Calculated density of states near the Fermi level and formation energy of crystals that contain platinum

PBEsol calculations in GPAW give the density of states near the Fermi level and formation energy shown below for 17 crystals that contain platinum. The mean atomic mass is not a calculated result but follows from the formula.

```
crystal	mean atomic mass (u)	DOS within 0.2 eV of the Fermi level (states/eV per atom)	formation energy (eV/atom)
NiPtSi4 (R-3m)	61	0.327	-0.431
InTlPt (half-Heusler)	171	0.455	-0.259
Ni5PtSi3 (Amm2)	64	0.294	-0.588
Pt7Rh (P4/mmm)	184	1.077	0.033
CuPtSn2 (Pnnm)	124	0.367	-0.367
LuZrPt4 (F-43m)	174	0.649	-0.918
MnFeCo2Pt4 (Pmm2)	126	0.900	-0.166
PtRu5 (P-3m1)	117	1.030	0.077
PdPtSi (C2/m)	110	0.315	-0.698
CoPtSi2 (Pmc2_1)	78	0.228	-0.704
PdPtGe2 (P2_1/m)	112	0.259	-0.530
Fe2Co3Pt3 (Fmmm)	109	0.854	-0.106
Al4Pt3Rh (R3)	100	0.459	-0.998
Al3Pd3PtGe (R3)	83	0.227	-0.833
SrPt5 (P6/mmm)	177	0.590	-0.491
CoPt (NiAs type)	127	1.013	-0.004
PdPtSn8 (C222)	125	0.347	-0.310
```

A higher formation energy mostly goes with a higher density of states near the Fermi level. This does not hold for NiPtSi4 and LuZrPt4. Although NiPtSi4 has the higher formation energy (-0.431 eV/atom against -0.918 eV/atom), its density of states near the Fermi level of 0.327 states/eV per atom is lower than the 0.649 states/eV per atom of LuZrPt4. Compared with Al4Pt3Rh, PdPtGe2 too has a higher formation energy (-0.530 eV/atom to -0.998 eV/atom) and yet a lower density of states near the Fermi level (0.259 states/eV per atom to 0.459 states/eV per atom).